The table below lists the substitution energy and gap between filled and empty levels of 8 point defects in crystals that contain tantalum. I calculated all values with PBEsol in SIESTA.

| crystal | crystal structure | defect | substitution energy (eV) | gap between filled and empty levels (eV) |
|---|---|---|---|---|
| MgTa2O6 | P4_2/mnm | Hf-doped, cell of 36 atoms | 0.590 | 0.000 |
| Ta2O5 | C2/m | F-doped, cell of 28 atoms | 1.165 | 0.000 |
| TaCu3Se4 | P-43m | Sb-doped, cell of 32 atoms | 2.159 | 0.000 |
| LaMg2TaO6 | R-3 | Sr-doped, cell of 40 atoms | 3.310 | 0.000 |
| ScTa2AlO8 | Imm2 | W-doped, cell of 36 atoms | 3.342 | 0.226 |
| TaNbO5 | P2/m | H-doped, cell of 28 atoms | 4.655 | 0.045 |
| La2TaNbO8 | C2 | As-doped, cell of 24 atoms | 7.486 | 0.272 |
| Y2TaNbO8 | C2 | P-doped, cell of 24 atoms | 7.535 | 0.218 |

Crystals with a larger gap between filled and empty levels mostly have a higher substitution energy as well. I note an exception in W-doped ScTa2AlO8 and H-doped TaNbO5: W-doped ScTa2AlO8 has the larger gap between filled and empty levels (0.226 eV, against 0.045 eV for H-doped TaNbO5), while its substitution energy of 3.342 eV is lower than the 4.655 eV of H-doped TaNbO5. I average the gap between filled and empty levels separately: 0.178 eV for the 3 crystals that contain niobium, and 0.045 eV for the rest.